**Crystals that contain oxygen: volume per atom, formation energy and density**

We calculated the volume per atom, formation energy and density of 14 crystals that contain oxygen. The method was MACE-MPA-0, and the program was MACE.

```
crystal    structure  volume per atom (Å³)  formation energy (eV/atom)  density (g/cm³)
Li2TiGeO5     P4/nmm                  11.3                      -2.480             3.50
TiSi3O8        P-43m                   8.1                      -2.124             4.45
KZn4AsO3       P-6m2                  17.3                      -1.061             4.53
Y3ScO6           R-3                  14.5                      -3.711             4.67
Sc2TiSbO6         R3                  12.5                      -2.875             4.71
La3ZnO4        P-43m                  22.8                      -2.643             4.96
SrZrO3          Pnma                  14.4                      -3.407             5.24
BaSnO2           R3m                  21.5                      -1.949             5.55
Sr2NbInO6      Fm-3m                  14.2                      -2.686             5.59
Ba2ZrO4       I4/mmm                  17.6                      -3.190             5.80
LuYSc2O6      P4/mmm                  12.8                      -3.136             5.83
Sr2NbPbO6       I4/m                  15.3                      -2.495             6.21
CuSnO3           R3c                  11.5                      -1.258             6.64
ZrHf2SiO8       Cmm2                  11.6                      -3.315             7.22
```

Knowing the density of a crystal here does not tell us much about its formation energy. TiSi3O8 and KZn4AsO3 have nearly the same density: 4.45 g/cm³ and 4.53 g/cm³. Their formation energy differs clearly, -2.124 eV/atom against -1.061 eV/atom.